Maximum gap near the Fermi level and change in volume per atom for a set of point defects in crystals that contain arsenic

The table lists the maximum gap near the Fermi level and change in volume per atom of 10 point defects in crystals that contain arsenic. All values were calculated with HSE06 in the unnamed code.

```
crystal	crystal structure	defect	max. gap near the Fermi level (eV)	change in volume (%)
Ga5InBAs7	R3m	5% Be	0.30	-1.210
InAs	wurtzite	6.25% Si	0.33	-0.105
Zn2Sn2Sb3As	C2	In-doped, cell of 32 atoms	0.35	-0.215
Cu3AsS4	Pmn2_1	Ni-doped, cell of 32 atoms	0.78	-1.021
ZnGeAs2	I-42d	Pb-doped, cell of 40 atoms	0.83	1.658
AlAs	zinc blende	12.5% Bi	1.33	4.378
Mg2AsN3	Cmc2_1	P-doped, cell of 48 atoms	3.50	2.713
BaNi2As2O8	R-3	Ge-doped, cell of 52 atoms	4.05	0.344
Mg2BiAsO6	Cmcm	S-doped, cell of 40 atoms	4.12	3.540
LaAsO4	I4_1/a	Sb-doped, cell of 60 atoms	5.66	0.915
```

Where the change in volume per atom was larger, the maximum gap near the Fermi level was mostly larger too. An example that did not follow was AlAs with 12.5% Bi against Sb-doped LaAsO4. The change in volume per atom was 4.378 % for AlAs with 12.5% Bi and 0.915 % for Sb-doped LaAsO4, yet the maximum gap near the Fermi level of AlAs with 12.5% Bi (1.33 eV) was smaller than that of Sb-doped LaAsO4 (5.66 eV).